The table gives minimum direct gap, electron affinity and ionisation energy for 7 films with (111) faces, calculated with PBE in VASP. Geometries come from an earlier relaxation with PBEsol.

| crystal | crystal structure | film | minimum direct gap (eV) | electron affinity (eV) | ionisation energy (eV) |
|---|---|---|---|---|---|
| Cs2TiCl6(111) | Fm-3m | 17.6 Å | 2.330 | 4.279 | 6.59 |
| SrF2(111) | fluorite | 13.3 Å | 6.533 | 1.244 | 7.70 |
| Cs2HfCl6(111) | Fm-3m | 11.9 Å | 4.301 | 2.529 | 6.82 |
| Ag8SeO3(111) | – | 11 Å, Se at the surface | 0.667 | 4.375 | 5.04 |
| Ag2O(111) | – | 11 Å, O at the surface | 0.411 | 4.558 | 4.97 |
| Cu2O(111) | Pn-3m | 9.8 Å | 0.550 | 4.259 | 4.81 |
| Ag8SO3(111) | – | 11 Å, S at the surface | 0.653 | 4.486 | 5.14 |

SrF2(111) has the highest ionisation energy in the table, at 7.70 eV, and Cu2O(111) the lowest, at 4.81 eV. The tendency is for the minimum direct gap to be larger in crystals whose ionisation energy is higher. Ag2O(111) and Cu2O(111) are an exception. The ionisation energy of Ag2O(111), 4.97 eV, exceeds that of Cu2O(111), 4.81 eV, yet the minimum direct gap of Ag2O(111) is smaller: 0.411 eV against 0.550 eV. The 4 crystals that contain oxygen have a mean ionisation energy of 4.99 eV. The others average 7.04 eV.